## Table of distance to the site's neighbours, density of states near the Fermi level and substitution energy for platinum-doped crystals

For each of 7 platinum-doped crystals the table gives distance to the site's neighbours, density of states near the Fermi level and substitution energy from PBEsol calculations run in the unnamed plane-wave code.

| crystal | crystal structure | defect | mean distance to neighbours (Å) | DOS within 0.4 eV of the Fermi level (states/eV per atom) | substitution energy (eV) |
|---|---|---|---|---|---|
| NbN | NiAs type | Pt-doped, cell of 36 atoms | 2.36 | 0.26 | 5.2 |
| In3Ni2 | P-3m1 | Pt-doped, cell of 30 atoms | 2.80 | 0.34 | -0.6 |
| AlNi | CsCl type | Pt-doped, cell of 32 atoms | 2.58 | 0.45 | 0.6 |
| Ni3Si | Cu3Au type | Pt-doped, cell of 32 atoms | 2.52 | 0.62 | 0.2 |
| IrRu | Cm | Pt-doped, cell of 30 atoms | 2.72 | 0.95 | 0.4 |
| Nb | bcc | Pt-doped, cell of 32 atoms | 2.83 | 1.27 | -1.8 |
| Cr3Ir | Pm-3n | Pt-doped, cell of 32 atoms | 2.59 | 1.35 | 0.2 |

The distance to the site's neighbours is largest for Pt-doped Nb (2.83 Å) and smallest for Pt-doped NbN (2.36 Å). On the whole, the substitution energy is lower for crystals whose distance to the site's neighbours is larger. An exception: Pt-doped IrRu has a larger distance to the site's neighbours than Pt-doped Ni3Si (2.72 Å against 2.52 Å), yet its substitution energy is higher (0.4 eV against 0.2 eV).

Defect energies are given for neutral defects, with atoms exchanged with the pure elements.